## Band gaps of crystals of space group I-4 from calculation

For 14 crystals of space group I-4, the band gaps given below were calculated with LAK using VASP. A relaxation with r2SCAN preceded these calculations and fixed the structures. The mean atomic mass needs no calculation beyond the formula itself.

| crystal | band gap (eV) | mean atomic mass (u) |
|---|---|---|
| ZnAu2GeTe4 | 0.00 | 130.29 |
| HfTiV4H8 | 0.00 | 31.30 |
| ZnCu2GeTe4 | 0.19 | 96.94 |
| Cu2ZnSnSe4 | 0.37 | 78.38 |
| Hg2GeSe4 | 1.02 | 112.81 |
| Ga4As2PN | 1.19 | 59.21 |
| Al4GaSb5 | 1.54 | 78.65 |
| AlIn2BN4 | 2.09 | 40.43 |
| HfGe5N8 | 2.25 | 46.69 |
| Al4GaP5 | 2.37 | 33.25 |
| Zn4SiSnO8 | 2.51 | 38.31 |
| HfZn4SiO8 | 3.16 | 42.58 |
| HfSi5N8 | 4.31 | 30.78 |
| Al4GaN5 | 4.41 | 24.77 |

The band gap and the mean atomic mass tend to move in opposite directions: a larger band gap usually means a lower mean atomic mass. Al4GaSb5 and HfTiV4H8 go against this tendency: Al4GaSb5 has the larger band gap (1.54 eV against 0.00 eV), yet its mean atomic mass, 78.65 u, is higher than that of HfTiV4H8, 31.30 u. A mean band gap of 3.33 eV holds for the 3 crystals that contain silicon, against 1.40 eV for the rest.